I calculated the minimum direct gap and mean nearest-neighbour distance of 17 crystals of space group P3m1 with PBE+rVV10L, using VASP, and the values are collected in the table below. Keep in mind that the mean atomic mass is not a computed result. It is fixed by the composition.

```
crystal    minimum direct gap (eV)  mean nearest-neighbour distance (Å)  mean atomic mass (u)
Be2CdHgS4                      0.8                                2.246                  57.4
Zn2TeSe                        0.4                                2.522                  84.3
ScAlN2                         3.2                                1.949                  25.0
WMoTe2Se2                      1.1                                2.611                 115.5
Mo2TeSe3                       1.1                                2.574                  92.7
Zn2IN                          0.2                                2.158                  67.9
Mo2SeS3                        1.3                                2.431                  61.2
W2TeSe3                        1.1                                2.578                 122.0
Si5Ge                          1.3                                2.369                  35.5
W2SeS3                         1.4                                2.437                  90.5
SiC                            2.8                                1.893                  20.0
Si5Ge3                         0.3                                2.402                  44.8
Ga3InTe4                       0.3                                2.645                 104.3
WTeSe                          0.4                                2.627                 130.1
Mo2TeSeS2                      1.2                                2.491                  77.1
PtSnS4                         1.5                                2.492                  73.7
Pb2TeSe                        1.0                                3.029                 155.2
```

Where the mean nearest-neighbour distance is larger, the mean atomic mass is mostly higher as well. Si5Ge3 and Zn2IN don't fit the trend. Although Si5Ge3 has the larger mean nearest-neighbour distance (2.402 Å versus 2.158 Å), its mean atomic mass is lower: 44.8 u against 67.9 u. The spread in mean nearest-neighbour distance is set by Pb2TeSe, at 3.029 Å, and SiC, at 1.893 Å.

I should add that these calculations say nothing about whether every one of these crystals can be made. Some are known only on paper.